Crystals of space group P-6m2 that contain sulfur and their calculated density, elastic constant C13 and formation energy

For each of 10 crystals of space group P-6m2 that contain sulfur, the workflow calculated the density, elastic constant C13 and formation energy with MACE-MPA-0+D3(BJ), using MACE. The results are collected in the following table.

```
crystal    density (g/cm³)  C13 (GPa)  formation energy (eV/atom)
Hf2SO               12.081        104                     -1.8798
Y4As2S3              4.444         42                     -1.6332
Y2GaInS6             3.944         64                     -1.3706
WMoS4                6.319         16                     -0.9724
AlGaIn2S6            4.183         53                     -0.7560
Ga2SeS               4.420         14                     -0.6563
GaInSeS              4.722         11                     -0.5649
In2SeS               4.920         11                     -0.5526
MoSnS4               4.879          8                     -0.5345
WMoTe2S2             7.977          8                     -0.5310
```

The 3 crystals that contain molybdenum have a mean elastic constant C13 of 11 GPa, while the remaining crystals average 43 GPa. The two properties tend to move in opposite directions: where the elastic constant C13 is higher, the formation energy is usually lower. The comparison between Y2GaInS6 and Y4As2S3 departs from this pattern, since Y2GaInS6 has the higher elastic constant C13, 64 GPa against 42 GPa, while its formation energy is higher, -1.3706 eV/atom against -1.6332 eV/atom.